Calculated minimum optical phonon frequency and maximum zone-centre phonon frequency without LO shift of crystals of space group R3m that contain carbon

This table gives minimum optical phonon frequency and maximum zone-centre phonon frequency without LO shift for 15 crystals of space group R3m that contain carbon. The values are not measured. They were calculated with MACE-MPA-0, using MACE 0.3.16.

```
crystal,min. optical phonon at Γ (cm⁻¹),"max. phonon at Γ, no LO shift (cm⁻¹)"
TiWC,182.9,599
TiNbSiC,165.8,546
Si2C3,140.4,947
VGaC2,127.6,628
WGeC2,110.2,571
MgSiSeC,97.5,764
SrNb3C6,96.2,1115
HfTiWC,92.7,456
Si7GeC8,90.3,861
Si6SnC,90.0,518
NbSi6C7,82.2,854
HfV4CN4,79.8,547
PbCO3,78.4,1336
Ta2Nb2C3,69.0,680
TaNb3C3,68.9,622
```

In this table, the maximum zone-centre phonon frequency without LO shift and the minimum optical phonon frequency show no clear relation. Of all crystals in the table, TiWC has the highest minimum optical phonon frequency and TaNb3C3 the lowest.